Computed minimum direct gaps for a set of crystals of space group C2/m that contain nitrogen

The following table gives 6 crystals of space group C2/m that contain nitrogen together with their minimum direct gaps, as obtained from HSE06 calculations run in the unnamed code. Before these calculations, the structures had been relaxed with another method, r2SCAN. The column with the mean atomic mass follows from the formula alone, not from the calculations.

```
crystal     mean atomic mass (u)  minimum direct gap (eV)
Sc2AlIn2N5                 41.66                      2.8
YSc2In2N5                  47.85                      2.6
Sc4Ga3N7                   34.79                      2.0
Sc3InN4                    38.21                      1.8
Sc3GaN4                    32.58                      1.6
Sc3AlN4                    27.23                      1.4
```

Crystals with a higher mean atomic mass tend to have a larger minimum direct gap as well, although the trend is not strict. YSc2In2N5 and Sc2AlIn2N5 are an example that does not fit. Although the mean atomic mass of YSc2In2N5 is higher (47.85 u, versus 41.66 u for Sc2AlIn2N5), its minimum direct gap is smaller (2.6 eV, versus 2.8 eV).

It helps to split the table in two. Of the crystals, 3 contain indium, and their mean minimum direct gap is 2.4 eV, whereas the other crystals have a mean of 1.7 eV. Sc2AlIn2N5 stands out with the largest minimum direct gap in the table (2.8 eV), while the smallest minimum direct gap belongs to Sc3AlN4 (1.4 eV). The series Sc3AlN4 1.4 eV, Sc3GaN4 1.6 eV, Sc3InN4 1.8 eV shows a group trend: as the element that changes moves down its group, the minimum direct gap grows step by step.